## Maximum atomic spin moment and density of states near the Fermi level of crystals of three elements

The 12 crystals of three elements in the table below were treated with LDA in CP2K, and their calculated maximum atomic spin moment and density of states near the Fermi level are listed. It should be borne in mind that the mean atomic mass is determined by the formula and not by the calculations.

| crystal | max. spin moment of an atom (μB) | mean atomic mass (u) | DOS within 0.2 eV of the Fermi level (states/eV per atom) |
|---|---|---|---|
| MnCrB8 (C2/m) | 0.5 | 19.34 | 0.19 |
| CrNiB8 (C2/m) | 0.0 | 19.72 | 0.45 |
| CrAlF5 (Immm) | 4.0 | 24.85 | 0.21 |
| TiGaO3 (R3c) | 1.0 | 33.12 | 0.54 |
| FeHSe2 (Cmcm) | 1.0 | 53.70 | 0.78 |
| RbMnP (P4/nmm) | 1.8 | 57.13 | 0.77 |
| Ni2PbO3 (Cmmm) | 0.2 | 62.10 | 0.65 |
| MnCoGe (P6_3/mmc) | 2.7 | 62.17 | 0.74 |
| VPSe4 (P-6m2) | 0.0 | 66.30 | 0.68 |
| Cr2TeSe (P4mm) | 0.4 | 77.64 | 0.83 |
| MnFeTe2 (P-4m2) | 2.5 | 91.50 | 0.49 |
| CaMnPb (P4/nmm) | 4.1 | 100.74 | 0.85 |

Crystals with a higher density of states near the Fermi level generally have a higher mean atomic mass as well. This tendency is not without exceptions. FeHSe2 has a higher density of states near the Fermi level than MnFeTe2 (0.78 states/eV per atom against 0.49 states/eV per atom), yet its mean atomic mass is lower (53.70 u against 91.50 u). Separating the table into the 4 crystals that contain chromium and the others gives mean densities of states near the Fermi level of 0.42 states/eV per atom and 0.69 states/eV per atom respectively.